**Comparing point defects in crystals that contain oxygen by maximum gap near the Fermi level and maximum shift of a host atom**

Here are 7 point defects in crystals that contain oxygen with their maximum gap near the Fermi level and maximum shift of a host atom. Every value comes from an optB88-vdW calculation run in SIESTA.

```
crystal	crystal structure	defect	max. gap near the Fermi level (eV)	max. shift of a host atom (Å)
Au2O	Pn-3m	O vacancy, cell of 23 atoms	0.66	0.343
ScTaPb2O6	Amm2	Ta-on-Pb antisite, cell of 30 atoms	1.46	0.743
NbAlO4	P2_12_12	O vacancy (next to 1 Al and 2 Nb), cell of 23 atoms	2.00	0.428
SiPb6O8	P6_3mc	Li interstitial, cell of 31 atoms	2.00	0.350
CaCl2O4	–	Ca vacancy, sheet, cell of 27 atoms	2.30	0.332
Si3SnO8	Cmmm	Si vacancy (site 1 of 2), cell of 23 atoms	2.50	0.253
Na2CaOF2	P4/mmm	Na vacancy, cell of 23 atoms	2.68	0.202
```

Crystals with a larger maximum shift of a host atom tend to have a smaller maximum gap near the Fermi level, though not in every case. Not every crystal fits. The O vacancy in NbAlO4 has a maximum shift of a host atom of 0.428 Å and the O vacancy in Au2O one of 0.343 Å, so the maximum shift of a host atom of the O vacancy in NbAlO4 is larger. Yet the maximum gap near the Fermi level of the O vacancy in NbAlO4 is larger: 2.00 eV against 0.66 eV. The Ta-on-Pb antisite in ScTaPb2O6 has the largest maximum shift of a host atom in the table, at 0.743 Å, and the Na vacancy in Na2CaOF2 the smallest, at 0.202 Å.